Elastic constant C13 and lattice parameter a for a set of crystals of space group P3m1

Below are elastic constant C13 and lattice parameter a of 12 crystals of space group P3m1. They come from LDA calculations run in the unnamed plane-wave code.

```
crystal,C13 (GPa),a (Å)
Zn5CdO6,118.4,3.2227
ZnCdO2,111.5,3.3184
Mg2ZnCdO4,102.3,3.2784
CaZnO2,94.1,3.4543
Zn5CdS6,51.5,3.7817
Hg6TeSe3S2,42.4,4.2659
Zn5CdSe6,42.3,3.9712
Zn6TeSe3S2,42.2,3.9170
Mg3Zn2CdSe6,40.1,4.0896
LiFeSeS,39.2,3.5090
Mg6TeSe3S2,38.1,4.1634
ZrPI,8.6,3.7821
```

Crystals with a larger lattice parameter a mostly have a lower elastic constant C13. One exception involves Hg6TeSe3S2 and ZrPI. Of the two, Hg6TeSe3S2 has the larger lattice parameter a, 4.2659 Å to 3.7821 Å. Its elastic constant C13, at 42.4 GPa, is higher than the 8.6 GPa of ZrPI. Zn5CdSe6 and LiFeSeS form one more exception. Zn5CdSe6 has the larger lattice parameter a of the two, 3.9712 Å against 3.5090 Å. Its elastic constant C13 is higher all the same, 42.3 GPa against 39.2 GPa.